Using VASP at the PBE level, I obtained the formation energy and band gap of 11 crystals of space group Amm2 that contain sulfur, as listed below. Unlike the other columns, the mean atomic mass comes from the formula and not from any calculation.

| crystal | formation energy (eV/atom) | mean atomic mass (u) | band gap (eV) |
|---|---|---|---|
| ZrHfS3O | −1.9008 | 63.65 | 0.00 |
| Mg4TeS3 | −1.2324 | 40.12 | 1.61 |
| MoTeSO9 | −0.9488 | 33.30 | 0.23 |
| KNa2S3 | −0.8499 | 30.21 | 1.12 |
| TiPbS3 | −0.8394 | 70.25 | 0.61 |
| RbNa2S3 | −0.8202 | 37.94 | 1.18 |
| Zn4SeS3 | −0.7705 | 54.58 | 1.61 |
| Cd4SeS3 | −0.6254 | 78.10 | 0.79 |
| Cd4TeS3 | −0.5538 | 84.18 | 0.23 |
| Hg4SeS3 | −0.1390 | 122.19 | 0.00 |
| Ag4SeS | −0.0659 | 90.42 | 0.69 |

The formation energy ranges from −1.9008 eV/atom for ZrHfS3O up to −0.0659 eV/atom for Ag4SeS. Crystals with a higher mean atomic mass mostly have a higher formation energy as well. The tendency does not hold for ZrHfS3O and KNa2S3: although the mean atomic mass of ZrHfS3O (63.65 u) is higher than that of KNa2S3 (30.21 u), the formation energy of ZrHfS3O (−1.9008 eV/atom) is lower than that of KNa2S3 (−0.8499 eV/atom). In the series Zn4SeS3 −0.7705 eV/atom, Cd4SeS3 −0.6254 eV/atom, Hg4SeS3 −0.1390 eV/atom, one element moves down its group and the formation energy increases every time. Of the crystals in the table, 4 contain selenium. Their mean formation energy is −0.4002 eV/atom, against −1.0208 eV/atom for the remaining ones.